The table holds calculated elastic constant C12, band gap and density. It covers 9 crystals of space group R-3m. The calculations used PBE in VASP.

| crystal | C12 (GPa) | band gap (eV) | density (g/cm³) |
|---|---|---|---|
| Sc3GaN4 | 120 | 0.533 | 4.88 |
| Hg | 9 | 0.000 | 11.28 |
| Pb2TeSe | 21 | 0.624 | 7.95 |
| TiAlC2 | 139 | 0.000 | 4.10 |
| NaSbF4 | 50 | 3.699 | 4.11 |
| Hf3PtS8 | 25 | 0.515 | 6.12 |
| NaAsF4 | 65 | 3.894 | 3.66 |
| AlSb | 58 | 0.000 | 5.34 |
| NaBiF4 | 45 | 4.471 | 5.43 |

As a rule, the density is lower where the elastic constant C12 is higher. The rule is not strict. Compare Sc3GaN4 and NaSbF4. The elastic constant C12 of Sc3GaN4 is higher: 120 GPa against 50 GPa. But its density is higher: 4.88 g/cm³ against 4.11 g/cm³.